Here we look at 13 crystals of space group R32. Their density, band gap and lattice parameter a, as listed below, are results of calculations with rev-vdW-DF2, performed in VASP.

| crystal | density (g/cm³) | band gap (eV) | a (Å) |
|---|---|---|---|
| Au5Sn | 16.54 | 0.00 | 5.135 |
| Ta2WN3 | 15.33 | 0.00 | 5.053 |
| Ta2NbN3 | 12.63 | 0.00 | 5.107 |
| Ta2VN3 | 12.41 | 0.00 | 4.999 |
| Ni3S2 | 6.02 | 0.00 | 5.698 |
| Zn3SeC | 5.67 | 1.01 | 6.114 |
| Zn3CO | 5.30 | 1.41 | 5.472 |
| Zn3CS | 4.99 | 1.42 | 5.962 |
| InBN2 | 4.96 | 0.00 | 5.126 |
| B3SbN2 | 3.45 | 0.41 | 4.394 |
| B3AsN2 | 2.82 | 1.02 | 4.424 |
| AlBN2 | 2.47 | 1.68 | 4.866 |
| B3PN2 | 2.02 | 1.66 | 4.443 |

In most cases, a crystal whose density is higher has a band gap that is smaller. Not every crystal fits this picture. For Zn3SeC the density is 5.67 g/cm³, which is higher than the 4.96 g/cm³ of InBN2, but for InBN2 the band gap is 0.00 eV, and that of Zn3SeC, 1.01 eV, is larger. A further exception concerns Zn3CO and B3SbN2: Zn3CO has the higher density (5.30 g/cm³ against 3.45 g/cm³), yet its band gap is larger than that of B3SbN2 (1.41 eV against 0.41 eV). In the series B3PN2 1.66 eV, B3AsN2 1.02 eV, B3SbN2 0.41 eV, a single element is replaced by the next one down its group, and each replacement lowers the band gap.